8 crystals that contain tungsten listed. Their volume per atom, shear modulus, transverse speed of sound and Poisson's ratio were calculated with PET-OMat-S, run in UPET. These calculations do not show whether all of these crystals can be made. Some exist only on paper.

\begin{tabular}{lrrrrr}
\hline
crystal & structure & volume per atom (Å³) & shear modulus (GPa) & transverse speed of sound (km/s) & Poisson's ratio \\
\hline
RuWSi & half-Heusler & 16.490 & 71.3 & 2.61 & 0.363 \\
Hf2WMoN4 & P4mm & 10.916 & 123.4 & 3.06 & 0.313 \\
Ni7W & Fm-3m & 11.372 & 93.3 & 2.93 & 0.313 \\
TaW7 & P2/m & 16.378 & 124.6 & 2.59 & 0.307 \\
ZnWSe4 & Pnc2 & 22.088 & 25.2 & 1.89 & 0.298 \\
HfW2MoN4 & Pm & 10.647 & 177.4 & 3.61 & 0.275 \\
W2PN3 & Cm & 11.211 & 152.4 & 3.74 & 0.272 \\
TaWMo2P4 & Amm2 & 14.887 & 134.8 & 3.77 & 0.234 \\
\hline
\end{tabular}

Crystals with a higher shear modulus mostly have a lower Poisson's ratio. Not without exceptions. Hf2WMoN4 and ZnWSe4 go against this. Shear modulus: 123.4 GPa for Hf2WMoN4, 25.2 GPa for ZnWSe4. Poisson's ratio: 0.313 for Hf2WMoN4, 0.298 for ZnWSe4. So Hf2WMoN4 has the higher shear modulus but the higher Poisson's ratio. HfW2MoN4 also goes against the trend when compared with TaWMo2P4. Its shear modulus is higher (177.4 GPa vs. 134.8 GPa). Yet its Poisson's ratio is higher (0.275 vs. 0.234). Of these crystals, 3 contain molybdenum. Their Poisson's ratios average 0.274, against 0.311 for the others. The Poisson's ratio of RuWSi is the highest here, 0.363. That of TaWMo2P4 is the lowest, 0.234.